Here is what I got for 10 crystals of space group C2/m that contain palladium. The table lists their Poisson's ratio and mean nearest-neighbour distance, all calculated with MACE-MPA-0 in MACE 0.3.16.

| crystal | Poisson's ratio | mean nearest-neighbour distance (Å) |
|---|---|---|
| CoPd5 | 0.339 | 2.7352 |
| FePd3 | 0.335 | 2.6874 |
| Pd2Pt3 | 0.376 | 2.7865 |
| Ni12Pd2Pt | 0.313 | 2.4922 |
| Co3Pd2 | 0.313 | 2.5427 |
| Ni3Pd2 | 0.343 | 2.5484 |
| Co2PdPt | 0.294 | 2.6444 |
| CoNi2Pd | 0.298 | 2.5185 |
| Co3Pd | 0.281 | 2.4787 |
| Ni3Pd | 0.315 | 2.5104 |

As a rough trend, the entries with a higher Poisson's ratio also have a larger mean nearest-neighbour distance. I'd point to Ni3Pd and Co2PdPt as one exception. The Poisson's ratio is 0.315 for Ni3Pd and 0.294 for Co2PdPt, while the mean nearest-neighbour distance is 2.5104 Å for Ni3Pd and 2.6444 Å for Co2PdPt, so the mean nearest-neighbour distance of Ni3Pd is smaller despite its higher Poisson's ratio. Pd2Pt3 has the highest Poisson's ratio in the table at 0.376, and Co3Pd has the lowest Poisson's ratio at 0.281.